### Calculated effective electron mass, band gap and density for crystals that contain gallium

So what's in the table: 6 crystals that contain gallium, with effective electron mass, band gap and density for each, worked out using PBEsol in VASP.

```
crystal	structure	electron mass (mₑ)	band gap (eV)	density (g/cm³)
Sc2Ga2InN5	Immm	0.52	1.20	6.323
Sc2Ga3Sb5	Imm2	0.48	0.40	4.828
Al3GaB2N6	P3m1	0.40	3.54	3.886
GaB3P2N2	P3m1	0.34	0.53	3.929
SrLi3GaTe4	P-43m	0.27	0.81	4.135
Ga4SnO8	C2/m	0.25	2.11	5.763
```

Of all the crystals listed, Al3GaB2N6 comes out with the largest band gap, 3.54 eV, while Sc2Ga3Sb5 has the smallest, 0.40 eV. There's no obvious trend connecting band gap with effective electron mass in these data.